Using Quantum ESPRESSO with PBEsol, I calculated the band gap and formation energy of 8 crystals that contain selenium, and these are the values. Only the mean atomic mass is not a calculated quantity here, since it follows from the formula.

```
crystal       structure  band gap (eV)  formation energy (eV/atom)  mean atomic mass (u)
Ca4SeO3           Pm-3m          2.605                       -2.43                  35.9
AlCuSeS              Cc          1.267                       -0.71                  50.4
Zn2Be3Cd2Se7        R3m          1.140                       -0.61                  66.8
Pb5Te3Se2          R-3m          0.419                       -0.43                 157.7
ZnCr4CuSe8        F-43m          0.000                       -0.49                  69.2
CaSn2PbSe6       P4/mmm          0.000                       -0.28                  95.9
Cu6SeC            P-6m2          0.000                        0.55                  59.0
Na6SeC             R-3m          0.000                        0.18                  28.6
```

In general, where the formation energy is higher, the band gap tends to be smaller. Compared with ZnCr4CuSe8, Pb5Te3Se2 has a higher formation energy (-0.43 eV/atom against -0.49 eV/atom) and still a band gap that is larger (0.419 eV against 0.000 eV). Measured band gaps are usually larger than those calculated with PBEsol.